### Computed effective electron mass and minimum direct gap of selected crystals of four elements

Listed are 17 crystals of four elements with their effective electron mass and minimum direct gap, as calculated by GLLB-SC in GPAW. Structures relaxed previously with r2SCAN were used for these calculations.

```json
[
  {"crystal": "GeSn2Te2Se", "structure": "P3m1", "electron mass (mₑ)": 0.309, "minimum direct gap (eV)": 0.71},
  {"crystal": "SiSnPb2As4", "structure": "I-4", "electron mass (mₑ)": 0.471, "minimum direct gap (eV)": 0.73},
  {"crystal": "HfTiSn2S8", "structure": "C2/m", "electron mass (mₑ)": 0.271, "minimum direct gap (eV)": 0.92},
  {"crystal": "ZrHfSn2S8", "structure": "C2/m", "electron mass (mₑ)": 0.269, "minimum direct gap (eV)": 1.33},
  {"crystal": "MgCdSnS3", "structure": "P3m1", "electron mass (mₑ)": 0.326, "minimum direct gap (eV)": 1.94},
  {"crystal": "Tl2SnAs2S6", "structure": "P-3", "electron mass (mₑ)": 0.413, "minimum direct gap (eV)": 2.08},
  {"crystal": "CdPbSeS", "structure": "Pmm2", "electron mass (mₑ)": 0.362, "minimum direct gap (eV)": 2.32},
  {"crystal": "CdPbSeS", "structure": "P6_3mc", "electron mass (mₑ)": 0.346, "minimum direct gap (eV)": 2.34},
  {"crystal": "ScInCu2O4", "structure": "C2/m", "electron mass (mₑ)": 0.515, "minimum direct gap (eV)": 2.83},
  {"crystal": "Cs2AgSbCl6", "structure": "Fm-3m", "electron mass (mₑ)": 0.356, "minimum direct gap (eV)": 3.37},
  {"crystal": "BaSrTi2O6", "structure": "P4/mmm", "electron mass (mₑ)": 0.753, "minimum direct gap (eV)": 3.98},
  {"crystal": "BaCaTi2O6", "structure": "P4/mmm", "electron mass (mₑ)": 0.755, "minimum direct gap (eV)": 4.07},
  {"crystal": "Ba2ZrTiO6", "structure": "P4/mmm", "electron mass (mₑ)": 0.827, "minimum direct gap (eV)": 4.58},
  {"crystal": "Ba2ZrTiO6", "structure": "Fm-3m", "electron mass (mₑ)": 0.802, "minimum direct gap (eV)": 4.67},
  {"crystal": "ZrBN2Cl", "structure": "I-4m2", "electron mass (mₑ)": 1.375, "minimum direct gap (eV)": 5.00},
  {"crystal": "ZrHfTi2O8", "structure": "Cm", "electron mass (mₑ)": 1.255, "minimum direct gap (eV)": 5.23},
  {"crystal": "Sr2YSbO6", "structure": "Fm-3m", "electron mass (mₑ)": 0.434, "minimum direct gap (eV)": 6.92}
]
```

The minimum direct gap and the effective electron mass tend to rise together, with a larger minimum direct gap usually accompanied by a larger effective electron mass. One departure from this is found for CdPbSeS (P6_3mc) compared with SiSnPb2As4. The minimum direct gap is larger for CdPbSeS (P6_3mc) (2.34 eV against 0.73 eV), but the effective electron mass is smaller (0.346 mₑ against 0.471 mₑ). Another exception is given by Sr2YSbO6 and BaCaTi2O6. Although Sr2YSbO6 has a larger minimum direct gap than BaCaTi2O6, 6.92 eV versus 4.07 eV, an effective electron mass of 0.434 mₑ is computed for it, which is smaller than the 0.755 mₑ of BaCaTi2O6. The largest effective electron mass in the table is found for ZrBN2Cl (1.375 mₑ), the smallest for ZrHfSn2S8 (0.269 mₑ). If the table is divided, the 5 crystals that contain zirconium give a mean effective electron mass of 0.906 mₑ, and the others give 0.443 mₑ.